Listed below are the elastic constant C12, refractive index, effective electron mass and longitudinal speed of sound of 9 crystals that contain zirconium, as obtained from calculations at the PBEsol level with Quantum ESPRESSO 7.5.

| crystal | structure | C12 (GPa) | long-wavelength refractive index | electron mass (mₑ) | longitudinal speed of sound (km/s) |
|---|---|---|---|---|---|
| CaZrO3 | cubic perovskite | 72.9 | 2.16 | 0.50 | 8.1 |
| ZrIrSb | half-Heusler | 118.2 | 4.00 | 0.40 | 4.9 |
| ZrPtGe | half-Heusler | 127.3 | 4.16 | 1.11 | 4.9 |
| SrZrO3 | cubic perovskite | 75.3 | 2.15 | 0.49 | 7.4 |
| ZrHfO4 | I-4m2 | 105.9 | 2.06 | 0.65 | 6.1 |
| ZrO2 | fluorite | 106.7 | 2.42 | 0.76 | 8.0 |
| PbZrO3 | cubic perovskite | 91.8 | 2.63 | 0.27 | 5.9 |
| ZrO2 | P4_2/nmc | 222.6 | 2.36 | 0.76 | 6.9 |
| ZrBN2Cl | I-4m2 | 129.4 | 2.57 | 1.16 | 6.8 |

Among the crystals in the table, ZrO2 (P4_2/nmc) has the highest elastic constant C12, at 222.6 GPa, and CaZrO3 has the lowest elastic constant C12, at 72.9 GPa. A positive relation between effective electron mass and elastic constant C12 is apparent. Crystals whose effective electron mass is larger generally have a higher elastic constant C12, though not in every case. One departure from the trend concerns CaZrO3 and ZrIrSb. With 0.50 mₑ against 0.40 mₑ, CaZrO3 has the larger effective electron mass, but its elastic constant C12 (72.9 GPa) is lower than that of ZrIrSb (118.2 GPa).